Films with (101) faces and their work function and density of states near the Fermi level

The work function and density of states near the Fermi level shown here for 9 films with (101) faces were not measured but calculated, with WC as implemented in SIESTA 5.4.2. The atomic positions and cell shapes were taken from an earlier relaxation with PBEsol.

```
crystal        crystal structure                     film  work function (eV)  DOS within 0.2 eV of the Fermi level (states/eV per atom)
FeBi2(101)                I4/mcm                   10.9 Å                3.93                                                        0.9
Ti2Pd(101)                     –  12 Å, Ti at the surface                2.79                                                        1.0
BaCo2As2(101)             I4/mmm                    7.4 Å                3.41                                                        0.6
SrCo2P2(101)              I4/mmm                   10.6 Å                4.17                                                        0.7
HfTi3Pd2(101)                  –  12 Å, Hf at the surface                2.92                                                        0.9
CoNiSi4(101)              P4/mmm                   12.3 Å                4.89                                                        0.3
LaCo2As2(101)             I4/mmm                    7.5 Å                4.25                                                        0.8
Ti3Pd2Bi(101)                  –  12 Å, Bi at the surface                4.26                                                        0.8
MgTi3Pd2(101)                  –  12 Å, Mg at the surface                2.87                                                        0.9
```

- Of the crystals in the table, Ti2Pd(101) had the highest density of states near the Fermi level, at 1.0 states/eV per atom, and CoNiSi4(101) the lowest, at 0.3 states/eV per atom.
- A tendency was apparent for the density of states near the Fermi level to be lower in crystals whose work function was larger.
- A comparison of LaCo2As2(101) and BaCo2As2(101) gave a contrary result: LaCo2As2(101) had a larger work function (4.25 eV, against 3.41 eV for BaCo2As2(101)), but its density of states near the Fermi level was higher (0.8 states/eV per atom, against 0.6 states/eV per atom).
- For the rest of the table the mean density of states near the Fermi level was 0.9 states/eV per atom, whereas for the 4 crystals that contain cobalt it was 0.6 states/eV per atom.